In this section we turn to 11 crystals of two elements, whose minimum direct gaps were calculated with PBEsol using Quantum ESPRESSO and are set out in the table below. All structures had first been relaxed with PBE+D3(BJ), and the present calculations were carried out on these relaxed structures. The column of mean atomic masses is derived from the formulae and does not depend on the calculations.

```
crystal  structure  mean atomic mass (u)  minimum direct gap (eV)
ZrS2        P2_1/c                 51.78                    0.941
InSe          C2/m                 96.90                    0.996
MoSe2     P6_3/mmc                 84.63                    1.458
WSe2      P6_3/mmc                113.93                    1.552
WO3           Cmcm                 57.96                    1.659
MoS2      P6_3/mmc                 53.36                    1.702
HfS2     CdI2 type                 80.87                    1.723
PbO         P4/nmm                111.60                    2.092
MoO3          Ama2                 35.99                    3.054
BaO         P4/nmm                 76.66                    3.425
CdCl2         R-3m                 61.10                    3.487
```

The largest minimum direct gap in the table belongs to CdCl2 and the smallest to ZrS2, the two values being 3.487 eV and 0.941 eV. As far as this set of crystals is concerned, the mean atomic mass gives no clear indication of the minimum direct gap. Grouping the crystals shows a mean minimum direct gap of 1.335 eV for the 3 that contain selenium, set against 2.260 eV for all the others.